Calculated density, effective hole mass and volume per atom of crystals of space group Pmmn

For 8 crystals of space group Pmmn, the table gives the density, effective hole mass and volume per atom as calculated with PBE in VASP.

| crystal | density (g/cm³) | hole mass (mₑ) | volume per atom (Å³) |
|---|---|---|---|
| LiMnO2 | 4.142 | 0.9 | 9.41 |
| Sc4AlInN6 | 4.944 | 0.5 | 11.35 |
| Sc4AlGaN6 | 4.613 | 0.4 | 10.82 |
| ZrHfS4 | 5.338 | 0.4 | 20.63 |
| ScInN2 | 6.340 | 0.6 | 12.30 |
| Ta2O5 | 7.398 | 2.3 | 14.17 |
| Sc4GaInN6 | 5.373 | 0.5 | 11.55 |
| TiSi2SnO8 | 4.951 | 1.6 | 9.80 |

Most crystals that have a higher density also show a larger volume per atom. Compare ScInN2 with ZrHfS4: ScInN2 has the higher density, 6.340 g/cm³ against 5.338 g/cm³, while its volume per atom of 12.30 Å³ is smaller than the 20.63 Å³ of ZrHfS4. We get the density by dividing the mean atomic mass by the volume per atom. If the mass is in u and the volume in Å³, a factor of 1.6605 converts the result to g/cm³. With 5.338 g/cm³ and 5.373 g/cm³, ZrHfS4 and Sc4GaInN6 hardly differ in density. Their volumes per atom, 20.63 Å³ and 11.55 Å³, differ clearly.